Log entry: substitution energy and gap between filled and empty levels of lutetium-doped crystals that contain oxygen

This entry collects substitution energy and gap between filled and empty levels of 7 lutetium-doped crystals that contain oxygen. We calculated everything with PBEsol, using VASP.

\begin{tabular}{lrrrr}
\hline
crystal & crystal structure & defect & substitution energy (eV) & gap between filled and empty levels (eV) \\
\hline
Ba2HfO4 & I4/mmm & Lu-doped, cell of 35 atoms & 3.139 & 0.000 \\
BaO2 & I4/mmm & Lu-doped, cell of 24 atoms & -0.842 & 0.859 \\
BaTiO3 & P4mm & Lu-doped, cell of 40 atoms & 0.203 & 0.000 \\
Sc2Si2O7 & C2/m & Lu-doped, cell of 33 atoms & -0.142 & 4.473 \\
SrTiO3 & I4/mcm & Lu-doped, cell of 40 atoms & 2.534 & 0.000 \\
TiO2 & P4\_2/mnm & Lu-doped, cell of 24 atoms & 1.520 & 0.000 \\
Ba2ZrSnO6 & P4/mmm & Lu-doped, cell of 30 atoms & 1.380 & 0.000 \\
\hline
\end{tabular}

The substitution energy of Lu-doped Ba2HfO4 is highest in the table at 3.139 eV, while that of Lu-doped BaO2 is lowest at -0.842 eV. On the whole, crystals with a larger gap between filled and empty levels have a lower substitution energy, though not every pair follows this. Compare Lu-doped Sc2Si2O7 with Lu-doped BaO2: gap between filled and empty levels is 4.473 eV and 0.859 eV, substitution energy is -0.142 eV and -0.842 eV. So Lu-doped Sc2Si2O7 has the larger gap between filled and empty levels but the higher substitution energy. The defect energies listed are for neutral defects, with the pure elements as the source and sink of atoms.